# The band gaps of crystals of space group I-4m2 that contain oxygen from calculation

We start with 20 crystals of space group I-4m2 that contain oxygen. Their band gaps were calculated with HSE06@PBE in GPAW, and the table shows the results. The structures themselves come from an earlier relaxation with PBEsol, not from the method used for the properties. The mean atomic mass, by contrast, is not a result of the calculations. It can be found from the formula.

```
crystal	mean atomic mass (u)	band gap (eV)
YNbSi2O8	30.50	4.9
Y2AsPO8	34.31	6.3
LaNbSi2O8	34.66	4.4
SnSiO4	35.13	3.8
ZrHfC2O8	35.14	6.5
LuYP2O8	37.82	8.0
ZrHfSi2O8	37.82	7.0
HfSi2SnO8	40.11	4.8
NbSi2BiO8	40.50	2.5
ZrHfSiGeO8	41.54	6.9
YTaSiGeO8	41.55	5.5
ZrHfGe2O8	45.25	6.2
YTaGe2O8	45.26	5.7
HfCdAs2O8	47.39	4.7
LaTaGe2O8	49.43	4.8
Hf2SiSnO8	52.65	5.3
ZrHfSiPbO8	52.75	3.9
NaLiLu2O4	55.48	6.3
ZrHfO4	55.62	6.0
Sn2CO2	56.29	1.3
```

In this table the band gap and the mean atomic mass show no clear relation to each other. LuYP2O8 stands out with the largest band gap in the table (8.0 eV), while the smallest band gap belongs to Sn2CO2 (1.3 eV). For ZrHfC2O8 6.5 eV, ZrHfSi2O8 7.0 eV, ZrHfGe2O8 6.2 eV, where one element is replaced by the next one down the same group, the band gap changes direction along the way.